# Results for crystals of space group Fm-3m that contain fluorine: effective hole mass and band gap

The table lists the effective hole mass and band gap of 6 crystals of space group Fm-3m that contain fluorine. I calculated all values with PBE in CP2K.

```
crystal,hole mass (mₑ),band gap (eV)
Tl3IrF6,7.181,1.2
YF3,2.533,5.7
BiF3,2.218,3.6
AsF3,1.659,2.1
Cs2SrPbF6,1.161,4.9
Tl3BiF6,0.390,1.8
```

At the top of the effective hole mass range is Tl3IrF6 with 7.181 mₑ, and at the bottom is Tl3BiF6 with 0.390 mₑ. In this table, the band gap and the effective hole mass show no clear relation.